Below are 7 crystals of space group P4/nmm. Their density and volume per atom come from calculations with PBE in VASP 6.6.1. The column with the mean atomic mass needs no calculation. The formula is enough to find it.

| crystal | mean atomic mass (u) | density (g/cm³) | volume per atom (Å³) |
|---|---|---|---|
| Mg4FeO3 | 25.1 | 3.6 | 11.6 |
| YCuAs | 75.8 | 6.0 | 21.0 |
| InSb | 118.3 | 7.1 | 27.6 |
| LaCoPO | 61.2 | 6.1 | 16.6 |
| Zn2P | 53.9 | 5.2 | 17.1 |
| ScAlN2 | 25.0 | 4.1 | 10.2 |
| InCuO | 64.8 | 7.0 | 15.4 |

There is a trend in the table. Crystals with a higher mean atomic mass tend to have a larger volume per atom. InCuO and Zn2P go against this trend. The mean atomic mass of InCuO is higher (64.8 u against 53.9 u). But its volume per atom is smaller (15.4 Å³ against 17.1 Å³). InSb has the largest volume per atom in the table, at 27.6 Å³. ScAlN2 has the smallest volume per atom, at 10.2 Å³.